Below are 15 germanium vacancies in crystals that contain germanium. For each one the table gives the outward shift of the neighbours, defect formation energy and maximum shift of a host atom, as calculated with MACE-MPA-0 in MACE.

| crystal | crystal structure | defect | mean outward shift of neighbours (Å) | defect formation energy (eV) | max. shift of a host atom (Å) |
|---|---|---|---|---|---|
| SiGe2Sn | Pm | Ge vacancy (site 1 of 6), cell of 23 atoms | −0.54 | 0.84 | 2.310 |
| GeH | – | Ge vacancy, sheet, cell of 35 atoms | −2.00 | 1.04 | 2.227 |
| Ge7Sn | P3m1 | Ge vacancy (site 3 of 7), cell of 31 atoms | −0.25 | 2.18 | 0.401 |
| SiGe5 | P6_3mc | Ge vacancy (site 1 of 5), cell of 35 atoms | −0.31 | 2.07 | 0.316 |
| Si7Ge3 | Cm | Ge vacancy (site 3 of 3), cell of 29 atoms | −0.29 | 2.60 | 0.309 |
| Si5Ge3 | Pmm2 | Ge vacancy (site 3 of 3), cell of 31 atoms | −0.27 | 2.58 | 0.301 |
| HfGe2SnO8 | I-4 | Ge vacancy (site 1 of 2), cell of 23 atoms | 0.21 | 10.44 | 0.236 |
| TiGe2 | Fddd | Ge vacancy, cell of 35 atoms | −0.03 | 1.42 | 0.188 |
| MnAlGe | P4/nmm | Ge vacancy, cell of 23 atoms | −0.03 | 2.22 | 0.164 |
| Pt2SiGe | Pmc2_1 | Ge vacancy, cell of 31 atoms | −0.06 | 0.89 | 0.159 |
| FeGe | P6/mmm | Ge vacancy (site 2 of 2), cell of 35 atoms | 0.01 | 2.11 | 0.140 |
| SiGe3O8 | C2/m | Ge vacancy (site 2 of 2), cell of 35 atoms | 0.09 | 10.46 | 0.135 |
| WSiGe | I4mm | Ge vacancy, cell of 26 atoms | −0.01 | 1.41 | 0.113 |
| Cr3Fe3Ge2 | P-6m2 | Ge vacancy (site 1 of 2), cell of 23 atoms | −0.09 | 2.47 | 0.103 |
| HfZn2Ge | P4/mmm | Ge vacancy, cell of 31 atoms | −0.04 | 1.62 | 0.089 |

A larger outward shift of the neighbours mostly comes with a smaller maximum shift of a host atom in this table, though not in every case. Exceptions exist. For the Ge vacancy in HfGe2SnO8, the outward shift of the neighbours is 0.21 Å and the maximum shift of a host atom 0.236 Å, for the Ge vacancy in Cr3Fe3Ge2 they are −0.09 Å and 0.103 Å, so the outward shift of the neighbours of the Ge vacancy in HfGe2SnO8 is larger while its maximum shift of a host atom is larger. The largest outward shift of the neighbours in the table belongs to the Ge vacancy in HfGe2SnO8 (0.21 Å). The smallest outward shift of the neighbours belongs to the Ge vacancy in GeH (−2.00 Å).

All defects are neutral, and their energies refer to atoms exchanged with the pure elements.